Crystals that contain sodium and their calculated volume per atom, maximum zone-centre phonon frequency without LO shift and Poisson's ratio

We calculated the volume per atom, maximum zone-centre phonon frequency without LO shift and Poisson's ratio of 10 crystals that contain sodium with SevenNet-l3i5, using SevenNet 0.13.0, and the results are collected in the following table.

| crystal | volume per atom (Å³) | max. phonon at Γ, no LO shift (cm⁻¹) | Poisson's ratio |
|---|---|---|---|
| NaMn2InSe4 (I-42m) | 28.6 | 190.8 | 0.38 |
| Na3CaLaSe4 (P-43m) | 32.9 | 232.7 | 0.37 |
| Na8NbGaO8 (C2/m) | 15.6 | 722.3 | 0.35 |
| Na2MnZnO4 (P-6m2) | 13.3 | 446.9 | 0.33 |
| BaNaVF6 (P312) | 17.3 | 503.2 | 0.33 |
| Na3Ga2Tl3N6 (P-6) | 16.2 | 614.3 | 0.31 |
| KNa2AsO4 (I-42m) | 15.8 | 754.5 | 0.30 |
| NaLiY2S4 (Cm) | 21.7 | 316.4 | 0.26 |
| NaLiTa2O6 (R32) | 11.6 | 899.5 | 0.25 |
| NaInSnO4 (Pmc2_1) | 13.1 | 597.3 | 0.25 |

Among the crystals considered, NaLiTa2O6 has the highest maximum zone-centre phonon frequency without LO shift (899.5 cm⁻¹) and NaMn2InSe4 the lowest (190.8 cm⁻¹). The maximum zone-centre phonon frequency without LO shift tends to be lower where the volume per atom is larger, although the trend is not strict. An exception is Na3Ga2Tl3N6: its volume per atom (16.2 Å³) is larger than that of Na2MnZnO4 (13.3 Å³), yet its maximum zone-centre phonon frequency without LO shift (614.3 cm⁻¹) is higher than that of Na2MnZnO4 (446.9 cm⁻¹). The 5 crystals that contain oxygen have a mean maximum zone-centre phonon frequency without LO shift of 684.1 cm⁻¹, compared with 371.5 cm⁻¹ for the remainder.